### Computed effective hole mass, volume per atom and effective electron mass of crystals that contain strontium

Below are effective hole mass, volume per atom and effective electron mass of 8 crystals that contain strontium, calculated with PBEsol using the unnamed code. Calculations of this kind do not show whether all of these crystals can be made, and some exist only on paper.

```
crystal,structure,hole mass (mₑ),volume per atom (Å³),electron mass (mₑ)
Sr3Si2As4,C2/c,0.344,26.3,0.41
SrAg2O2,I4_1/amd,0.473,16.3,0.97
Sr2MgB2Se6,C2/m,0.501,23.8,0.58
SrPbO2,P-3m1,0.727,16.9,0.50
Sr2HfGeO6,Fm-3m,1.155,12.3,0.37
SrTiO3,P6_3/mmc,1.472,12.2,0.62
Sr2AgSbO6,I4/m,1.490,13.3,1.10
SrNb6O16,Amm2,2.570,12.8,0.55
```

Crystals with a larger volume per atom mostly have a smaller effective hole mass. Sr2AgSbO6 and Sr2HfGeO6 go against this: Sr2AgSbO6 has the larger volume per atom of the two (13.3 Å³ against 12.3 Å³), yet its effective hole mass is larger, 1.490 mₑ against 1.155 mₑ.

The tendency also fails for SrNb6O16 and SrTiO3. Although SrNb6O16 has the larger volume per atom of the two (12.8 Å³ versus 12.2 Å³), its effective hole mass is larger: 2.570 mₑ against 1.472 mₑ. Of all entries, Sr3Si2As4 has the largest volume per atom (26.3 Å³) and SrTiO3 the smallest (12.2 Å³).